### Table of density and lattice parameter a: crystals of the Cu3Au type that contain hafnium

The density and lattice parameter a of 10 crystals of the Cu3Au type that contain hafnium were computed in VASP at the PBE level and are listed here.

| crystal | density (g/cm³) | a (Å) |
|---|---|---|
| HfIr3 | 20.1 | 3.96 |
| HfTa3 | 15.2 | 4.29 |
| Hf3Rh | 13.4 | 4.29 |
| Hf3Co | 13.0 | 4.24 |
| Hf3B | 13.0 | 4.12 |
| Hf3F | 11.5 | 4.30 |
| LaHf3 | 11.2 | 4.64 |
| HfO3 | 10.4 | 3.31 |
| KHf3 | 9.5 | 4.64 |
| HfBe3 | 6.9 | 3.68 |

The lattice parameter a and the density vary here without an evident connection.